Calculated gap between filled and empty levels, change in volume per atom and distance to the site's neighbours of point defects in crystals that contain hafnium

Below are calculated gap between filled and empty levels, change in volume per atom and distance to the site's neighbours for 6 point defects in crystals that contain hafnium. The values come from PBE calculations run in Quantum ESPRESSO.

| crystal | crystal structure | defect | gap between filled and empty levels (eV) | change in volume (%) | mean distance to neighbours (Å) |
|---|---|---|---|---|---|
| ZrHfSi2O8 | I-4 | Ge-doped, cell of 24 atoms | 4.231 | 1.7 | 1.77 |
| HfO2 | P4_2/nmc | Si-doped, −3% biaxial strain in the (001) plane, cell of 24 atoms | 4.035 | -2.0 | 1.70 |
| HfTiGe2O8 | Cmmm | V-doped, cell of 24 atoms | 0.616 | 0.4 | 1.96 |
| Ba2ZrHfO6 | Fm-3m | 25% V | 0.271 | -1.7 | 2.03 |
| Zr3HfO8 | P-42m | Nb-doped, cell of 24 atoms | 0.182 | -1.0 | 2.02 |
| HfSi2SnO8 | I-4m2 | Sc-doped, cell of 48 atoms | 0.000 | 0.3 | 2.24 |

The gap between filled and empty levels ranges from 0.000 eV for Sc-doped HfSi2SnO8 to 4.231 eV for Ge-doped ZrHfSi2O8. Crystals with a larger gap between filled and empty levels tend to have a smaller distance to the site's neighbours. Ge-doped ZrHfSi2O8 and Si-doped HfO2 do not follow this: Ge-doped ZrHfSi2O8 has the larger gap between filled and empty levels (4.231 eV against 4.035 eV), but its distance to the site's neighbours is larger (1.77 Å against 1.70 Å).